Volume per atom and density across a set of crystals that contain lead

The table lists 6 crystals that contain lead together with their volume per atom and density, as calculated with MACE-MPA-0 in MACE 0.3.16. Unlike the other columns, the mean atomic mass comes straight from the formula rather than from the calculations.

| crystal | structure | mean atomic mass (u) | volume per atom (Å³) | density (g/cm³) |
|---|---|---|---|---|
| SnPbTe2 | P4/mmm | 145.28 | 34.12 | 7.071 |
| La4Pb3 | I-43d | 168.18 | 34.60 | 8.072 |
| Si2Ge3Pb | C222 | 80.21 | 24.49 | 5.438 |
| BaSr2Pb3O9 | P-3m1 | 71.88 | 16.02 | 7.451 |
| BaPb3 | R-3m | 189.73 | 35.00 | 9.002 |
| Ti2SnPbO6 | Amm2 | 51.76 | 13.29 | 6.466 |

Sorted by volume per atom, the crystals come out in exactly the same order as when sorted by mean atomic mass. BaPb3 comes out on top for volume per atom with 35.00 Å³, while Ti2SnPbO6 sits at the bottom with 13.29 Å³.